Computed minimum direct gaps of crystals of space group P4/nmm that contain oxygen

The minimum direct gaps of 10 crystals of space group P4/nmm that contain oxygen were calculated with r2SCAN in VASP 6.6.1 and are gathered in the table that follows. The geometries are taken from an earlier relaxation carried out with PBEsol. Mean atomic masses are listed for reference. They follow from the formulas rather than from the calculations.

| crystal | minimum direct gap (eV) | mean atomic mass (u) |
|---|---|---|
| Bi2Se2O | 1.01 | 118 |
| LaBiSe2O | 0.91 | 104 |
| BiClO | 3.42 | 87 |
| LaCuTeO | 1.45 | 87 |
| LaClO | 4.55 | 63 |
| LaCuSO | 1.94 | 63 |
| CsLaMoO5 | 3.54 | 56 |
| KLaTiO4 | 2.99 | 41 |
| NbAsO5 | 3.89 | 35 |
| NbPO5 | 4.01 | 29 |

As a rule, though with exceptions, a crystal whose minimum direct gap is larger has a lower mean atomic mass. Compare LaClO with KLaTiO4. The former has the larger minimum direct gap, 4.55 eV against 2.99 eV, but its mean atomic mass is higher, 63 u against 41 u.

The 3 crystals that contain bismuth have a mean minimum direct gap of 1.78 eV, while the remaining ones average 3.20 eV. The largest minimum direct gap in the set belongs to LaClO (4.55 eV), and the smallest belongs to LaBiSe2O (0.91 eV).